**Shear modulus, longitudinal speed of sound and transverse speed of sound in crystals that contain carbon**

The following table contains calculated shear modulus, longitudinal speed of sound and transverse speed of sound for 11 crystals that contain carbon. The calculations used PET-OMat-S as implemented in UPET 0.3.1. The mean atomic mass is determined by the formula and requires no calculation.

```
crystal       structure  mean atomic mass (u)  shear modulus (GPa)  longitudinal speed of sound (km/s)  transverse speed of sound (km/s)
HfTi6C7            R-3m                    39                  161                                8.56                               5.1
TaMo2CN2           P3m1                    69                  188                                7.37                               4.2
W2MoC3            P-6m2                    83                  252                                7.31                               4.4
Si4GeSn2C5         P3m1                    40                   79                                7.13                               4.1
NbC         zinc blende                    52                   52                                6.60                               2.9
HfNb2CN2          P-3m1                    67                  125                                6.40                               3.6
TiTa5C2N4            Cm                    86                  164                                6.39                               3.6
TaNb5CN2             Cm                    76                  100                                6.39                               3.3
Ta5CrC6            C2/m                    86                  160                                6.32                               3.5
SiGe4C               Cm                    55                   34                                4.79                               2.7
CsLu2AsC           P4mm                   114                   15                                2.90                               1.6
```

The table shows a tendency for the longitudinal speed of sound to rise with the transverse speed of sound. TiTa5C2N4 and NbC are one exception. TiTa5C2N4 has the higher transverse speed of sound of the two, 3.6 km/s compared with 2.9 km/s, while its longitudinal speed of sound, 6.39 km/s, is lower than that of NbC, 6.60 km/s. The highest and lowest values of the longitudinal speed of sound are those of HfTi6C7 (8.56 km/s) and CsLu2AsC (2.90 km/s).